## Calculated maximum atomic spin moment and gap between filled and empty levels of point defects in crystals that contain oxygen

Calculations with HSE06 in the unnamed code gave the maximum atomic spin moment and gap between filled and empty levels of 14 point defects in crystals that contain oxygen, which are listed here. Structural relaxation preceded these calculations and was carried out with PBE.

```
crystal        crystal structure                                                                 defect  max. spin moment of an atom (μB)  gap between filled and empty levels (eV)
Zn5CdO6                     P3m1                                             Cu-doped, cell of 36 atoms                             0.640                                       0.0
Fe2PbAs2H2O10               C2/m                                                                 25% Pt                             3.987                                       0.0
La2O3                      P-3m1                                              N-doped, cell of 30 atoms                             0.730                                       0.0
Zn2In2CdO6                   R3m                                             Au-doped, cell of 44 atoms                             0.455                                       0.2
ScAlMgO4                     R3m                                             Zn-doped, cell of 28 atoms                             0.329                                       0.3
Ba3HfTi2O9                  Pmm2                             Ba vacancy (site 2 of 2), cell of 29 atoms                             0.668                                       0.6
BaTiO3                      Cmm2  Ti vacancy, +2.4% biaxial strain in the (110) plane, cell of 29 atoms                             0.586                                       0.8
FeAgMo2O8                     P2                              O vacancy (site 1 of 4), cell of 23 atoms                             3.558                                       1.1
SiGeO4                    P2_1/c                                             Bi-doped, cell of 48 atoms                             0.153                                       1.1
Ba2NaCu2AgO4                 P-1                                             Pd-doped, cell of 30 atoms                             0.579                                       1.6
ZrHfSi2O8                    I-4                                           Zr vacancy, cell of 59 atoms                             0.455                                       1.7
SiO2                      C222_1                                           Si vacancy, cell of 35 atoms                             0.751                                       3.0
Ba2CoH6O6                 P2_1/c                              H vacancy (site 3 of 3), cell of 29 atoms                             2.837                                       3.2
CoCO3                       R-3c                                            O vacancy, cell of 39 atoms                             2.654                                       3.7
```

No consistent relation between the maximum atomic spin moment and the gap between filled and empty levels is apparent here.